### Computed electron affinity, ionisation energy and band gap for selected films with (10-10) faces

The values in the table were not taken from experiment but calculated with PBE0@PBE in GPAW 26.7.0: they gave the electron affinity, ionisation energy and band gap of 8 films with (10-10) faces. Before these calculations, the crystal structures had been relaxed with r2SCAN.

```
crystal             crystal structure              film  electron affinity (eV)  ionisation energy (eV)  band gap (eV)
CsCaBr3(10-10)               P6_3/mmc            20.0 Å                     0.8                   7.333           6.51
CsCdBr3(10-10)               P6_3/mmc            13.2 Å                     2.0                   6.963           4.95
SiC(10-10)                     P6_3mc  10.7 Å, H-capped                     1.7                   5.943           4.23
Mg4PBr5(10-10)                  P-62m             6.8 Å                     2.6                   6.751           4.17
AlN(10-10)                   P6_3/mmc            17.2 Å                     2.0                   5.743           3.74
Mg3Zn2CdTe6(10-10)               P31m            20.1 Å                     3.2                   6.338           3.15
CdTe(10-10)                  wurtzite            11.9 Å                     3.5                   6.107           2.59
ZrSiC2(10-10)                  P6_3mc             8.5 Å                     2.4                   3.746           1.36
```

As a rule, though not without exceptions, the crystals with the larger band gap were those with the smaller electron affinity. For Mg3Zn2CdTe6(10-10) compared with ZrSiC2(10-10), the tendency was reversed. The band gap was 3.15 eV against 1.36 eV, while the electron affinity was 3.2 eV against 2.4 eV, so Mg3Zn2CdTe6(10-10) had the larger band gap and still the larger electron affinity. The electron affinity was largest for CdTe(10-10) and smallest for CsCaBr3(10-10), with values of 3.5 eV and 0.8 eV.